All values in the table are calculated results: the maximum atomic spin moment, elastic constant C11 and density of 6 crystals that contain hafnium, obtained with PBE in the unnamed code.

```
crystal	structure	max. spin moment of an atom (μB)	C11 (GPa)	density (g/cm³)
HfMn	WC type	3.19	132.18	10.616
BaHfFe2O6	P4/mmm	2.24	206.95	7.821
HfCoO3	R-3	2.49	263.17	8.094
HfCoNiSi2	I-4m2	0.52	263.90	8.629
Sr2HfFeO6	Fm-3m	1.56	316.61	6.781
HfVO4	I4_1md	0.81	407.50	7.118
```

Crystals with a larger maximum atomic spin moment mostly have a lower elastic constant C11. This does not hold for HfCoO3 and BaHfFe2O6, though: the maximum atomic spin moment of HfCoO3 is larger (2.49 μB compared with 2.24 μB), yet its elastic constant C11 is higher than that of BaHfFe2O6 (263.17 GPa compared with 206.95 GPa).